For 16 crystals of space group P-6m2, elastic constant C12, longitudinal speed of sound and elastic constant C44 were computed. The method was MACE-MPA-0, and the program was MACE 0.3.16. The table shows the results.

| crystal | C12 (GPa) | longitudinal speed of sound (km/s) | C44 (GPa) |
|---|---|---|---|
| La2Se2S | 64.93 | 3.873 | 7.27 |
| CaCdAsBr | 50.41 | 3.487 | 7.46 |
| In3Pd8Sb | 137.63 | 3.776 | 12.29 |
| Zn4Bi3Sb | 45.71 | 2.697 | 14.28 |
| InCoSn2 | 53.01 | 3.403 | 23.84 |
| InNi2Ag | 73.81 | 4.015 | 30.48 |
| Cu6RhIr | 145.69 | 4.478 | 42.17 |
| Mn3Fe3GeSn | 79.48 | 4.288 | 43.34 |
| Al2InCuO4 | 96.14 | 6.749 | 43.76 |
| Co4WMo3 | 261.81 | 5.293 | 47.44 |
| Co2Cu | 153.33 | 5.443 | 55.45 |
| ZnIn2GeO6 | 140.60 | 5.208 | 56.50 |
| TiNbCo6 | 163.99 | 6.032 | 58.80 |
| Lu2GaInO6 | 126.41 | 5.561 | 84.61 |
| Co2NiPd | 161.57 | 5.869 | 84.78 |
| LiCo6B4 | 162.96 | 7.115 | 121.10 |

A higher longitudinal speed of sound mostly goes with a higher elastic constant C12. Al2InCuO4 and Co4WMo3 break the trend. The longitudinal speed of sound is higher for Al2InCuO4 (6.749 km/s) than for Co4WMo3 (5.293 km/s). The elastic constant C12 is lower for Al2InCuO4 (96.14 GPa) than for Co4WMo3 (261.81 GPa). The elastic constant C12 is highest for Co4WMo3 (261.81 GPa) and lowest for Zn4Bi3Sb (45.71 GPa).